# Computed change in volume per atom, distance to the site's neighbours and density of states near the Fermi level: point defects in crystals that contain cobalt

VASP calculations with BEEF-vdW give the change in volume per atom, distance to the site's neighbours and density of states near the Fermi level listed here for 9 point defects in crystals that contain cobalt.

| crystal | crystal structure | defect | change in volume (%) | mean distance to neighbours (Å) | DOS within 0.4 eV of the Fermi level (states/eV per atom) |
|---|---|---|---|---|---|
| CoSi2 | fluorite | Pt-doped, cell of 24 atoms | 1.97 | 2.3958 | 0.4 |
| CoPtO2 | R-3m | 25% Ag | 1.86 | 2.1401 | 0.3 |
| Co5NiS8 | F-43m | Au-doped, cell of 56 atoms | 1.55 | 2.3895 | 0.7 |
| MnAlCo2 | Heusler | Ir-doped, cell of 32 atoms | 1.48 | 2.5424 | 0.7 |
| V3Co | Pm-3n | Pt-doped, cell of 32 atoms | 1.46 | 2.6651 | 1.2 |
| AlCo2Si2 | P-3m1 | As-doped, cell of 45 atoms | 0.69 | 2.6164 | 0.3 |
| AlCo | CsCl type | Zn-doped, cell of 32 atoms | 0.16 | 2.4941 | 0.5 |
| NbAlCo2 | Heusler | Fe-doped, cell of 32 atoms | −0.14 | 2.5756 | 0.4 |
| Zr6In2Co | P-62m | 16.7% Mg | −0.29 | 3.1277 | 1.2 |

Where the change in volume per atom is larger, the distance to the site's neighbours is usually smaller. The trend fails for Pt-doped V3Co against Zn-doped AlCo. Change in volume per atom: 1.46 % and 0.16 %. Distance to the site's neighbours: 2.6651 Å and 2.4941 Å. So Pt-doped V3Co has the larger change in volume per atom, yet its distance to the site's neighbours is larger. Mean change in volume per atom: 0.55 % for the 4 crystals that contain aluminium, 1.31 % for the rest.